Using UPET 0.3.1 with PET-OMat-S, I calculated the defect formation energy, outward shift of the neighbours and maximum shift of a host atom of 12 point defects in crystals that contain germanium, and these are the values.

| crystal | crystal structure | defect | defect formation energy (eV) | mean outward shift of neighbours (Å) | max. shift of a host atom (Å) |
|---|---|---|---|---|---|
| Si11Ge2Sn3 | R3m | Sn-on-Ge antisite (next to 1 Si and 3 Sn), cell of 48 atoms | 0.6 | 0.15 | 0.2 |
| VGe3 | Pm-3n | Ge vacancy, cell of 31 atoms | −0.2 | −0.08 | 0.3 |
| Si3GeSn2N8 | Pm | Si vacancy (site 3 of 3), cell of 27 atoms | 9.4 | 0.44 | 1.0 |
| GeSiC2 | R3m | Ge-on-C antisite (next to 1 Ge and 3 Si), cell of 28 atoms | 3.0 | 0.27 | 0.3 |
| Si7Ge3 | C2 | Ge-on-Si antisite (site 3 of 4), cell of 30 atoms | 0.0 | 0.04 | 0.0 |
| Si4GeSnC4 | P3m1 | C vacancy (site 3 of 4), cell of 29 atoms | 3.3 | −0.11 | 0.6 |
| Si3Ge3N8 | R-3m | Si-on-Ge antisite (4-fold site), cell of 28 atoms | −1.8 | −0.07 | 0.1 |
| Mg5Ge | R32 | Mg vacancy (next to 3 Ge and 9 Mg), cell of 23 atoms | 0.4 | −0.05 | 0.3 |
| Si4Ge3Sn | Cm | Sn vacancy, cell of 31 atoms | 2.5 | −0.31 | 0.5 |
| Hf5GeN8 | Pm | Hf vacancy (site 3 of 5), cell of 27 atoms | 9.3 | 0.37 | 1.1 |
| Si2GeC | R3m | Ge-on-Si antisite (4-fold site), +0.5% biaxial strain in the (0001) plane, cell of 28 atoms | 0.5 | 0.05 | 0.1 |
| Li2GePbS4 | I-42m | Pb vacancy, cell of 31 atoms | 3.5 | 0.10 | 0.2 |

Most crystals with a higher defect formation energy also have a larger maximum shift of a host atom. Compared with the Ge vacancy in VGe3, the Ge-on-Si antisite in Si2GeC has a higher defect formation energy (0.5 eV against −0.2 eV) and still a maximum shift of a host atom that is smaller (0.1 Å against 0.3 Å). The defect formation energy ranges from −1.8 eV for the Si-on-Ge antisite in Si3Ge3N8 to 9.4 eV for the Si vacancy in Si3GeSn2N8. The mean defect formation energy is 5.6 eV for the 3 crystals that contain nitrogen and 1.5 eV for the remaining ones. The pure elements serve as the reference for exchanged atoms, and all defects are neutral.